The values in this table were calculated, not taken from elsewhere: effective hole mass and minimum direct gap for 11 crystals of three elements, from HISS runs in the unnamed code. Before these runs, the structures had already been relaxed with HSE06. The mean atomic mass did not need a calculation and simply followed from the chemical formula.

```
crystal,structure,hole mass (mₑ),minimum direct gap (eV),mean atomic mass (u)
SrCa4O5,C2/m,0.878,6.341,33
MgTiO3,R3c,2.225,6.199,24
Mg2V2O7,C2/m,2.338,5.051,24
PbTiO3,P4mm,0.544,4.475,61
Ba3MoO6,C2/m,1.672,4.399,60
AgGaS2,P3m1,0.518,2.488,60
MgHgTe2,I-42d,0.287,1.897,120
SrB2C2,I4/mcm,0.511,1.891,27
Ba2HfSe4,I4/mmm,0.703,1.723,110
In4AsP3,P3m1,0.207,1.407,78
In2GeTe,I-42d,0.093,0.656,107
```

In terms of effective hole mass, Mg2V2O7 was at the top with 2.338 mₑ and In2GeTe at the bottom with 0.093 mₑ. Crystals with a larger effective hole mass mostly had a larger minimum direct gap as well. Mg2V2O7 and SrCa4O5 did not fit this. The effective hole mass of Mg2V2O7 was larger (2.338 mₑ against 0.878 mₑ), but its minimum direct gap was smaller, 5.051 eV against 6.341 eV. Ba2HfSe4 and AgGaS2 broke the trend as well: Ba2HfSe4 had the larger effective hole mass (0.703 mₑ against 0.518 mₑ), yet its minimum direct gap was smaller than that of AgGaS2 (1.723 eV against 2.488 eV). Taking only the 5 crystals that contain oxygen, I got a mean effective hole mass of 1.531 mₑ. The others gave a mean of 0.387 mₑ.